Using PET-OMat-S as implemented in UPET, we computed the volumes per atom of 7 crystals that contain nickel. The table below summarizes these values. The mean atomic mass is included for reference and is obtained from the formula alone, not from the calculations.

```
crystal,volume per atom (Å³),mean atomic mass (u)
Ti2Ni2SiSn (Pmn2_1),15.0,60
Al2NiCu (Cm),12.8,44
NiCu4AgSn2 (R3m),15.1,82
MgNiTe4 (P2_1/c),25.9,99
Mn3CoNi4 (Cmmm),11.8,57
FeNiSi2 (Pmn2_1),11.9,43
CeAl3NiPd (P6_3/mmc),17.3,64
```

The values of the volume per atom span from 11.8 Å³, found for Mn3CoNi4, to 25.9 Å³, found for MgNiTe4. The mean atomic mass and the volume per atom largely move together, so a higher mean atomic mass mostly comes with a larger volume per atom. Compare NiCu4AgSn2 with CeAl3NiPd. The mean atomic mass is higher for NiCu4AgSn2 (82 u against 64 u), but the volume per atom of NiCu4AgSn2 is smaller (15.1 Å³ against 17.3 Å³).